The table lists 17 crystals of two elements with their mean nearest-neighbour distance and density of states near the Fermi level, calculated with optB86b-vdW in VASP. The mean atomic mass is not a calculated result. It follows from the formula.

```
crystal             mean nearest-neighbour distance (Å)  mean atomic mass (u)  DOS within 0.2 eV of the Fermi level (states/eV per atom)
ZnCo (WC type)                                     2.54                  62.2                                                        1.2
FeNi3 (Cu3Au type)                                 2.48                  58.0                                                        0.8
TiC (rock salt)                                    2.16                  29.9                                                        0.1
AlAg (P3m1)                                        2.75                  67.4                                                        0.3
Au5Sn (R32)                                        2.92                 183.9                                                        0.3
TcO2 (fluorite)                                    2.09                  43.0                                                        1.3
MnAl (CsCl type)                                   2.53                  41.0                                                        1.0
TiRu (CsCl type)                                   2.65                  74.5                                                        0.3
ZnFe (CsCl type)                                   2.51                  60.6                                                        1.1
YMg (CsCl type)                                    3.26                  56.6                                                        1.2
TaNb (Cmmm)                                        2.85                 136.9                                                        1.4
TiCo (CsCl type)                                   2.55                  53.4                                                        1.2
MnPt (CsCl type)                                   2.68                 125.0                                                        0.6
Cu3Sn (Pmmn)                                       2.62                  77.3                                                        0.3
CoO (rock salt)                                    2.09                  37.5                                                        2.1
LuPt3 (Cu3Au type)                                 2.87                 190.1                                                        0.7
TiS2 (rutile)                                      2.37                  37.3                                                        0.1
```

The mean atomic mass and the mean nearest-neighbour distance tend to increase together. Against the tendency, the mean nearest-neighbour distance of Cu3Sn is smaller than that of YMg (2.62 Å against 3.26 Å), although Cu3Sn has the higher mean atomic mass (77.3 u against 56.6 u).